Results for crystals that contain fluorine: mean nearest-neighbour distance and density

The following 7 crystals that contain fluorine were calculated with r2SCAN. The program was VASP 6.6.1. The table shows their mean nearest-neighbour distance and density. The mean atomic mass in the table was not computed. It is fixed by the chemical formula.

```
crystal,structure,mean nearest-neighbour distance (Å),mean atomic mass (u),density (g/cm³)
InF,CsCl type,2.862,67,6.155
LaBiTe2F2,P3m1,2.728,107,6.455
SrHF,half-Heusler,2.518,36,3.634
Cu5Br4F,I4/mmm,2.381,66,5.774
Cs4Ni3HgF12,R-3m,2.239,57,5.548
BaPbF6,R-3m,2.168,57,6.020
PtF2,rutile,2.035,78,9.246
```

Here the mean atomic mass does not follow the mean nearest-neighbour distance in any clear way.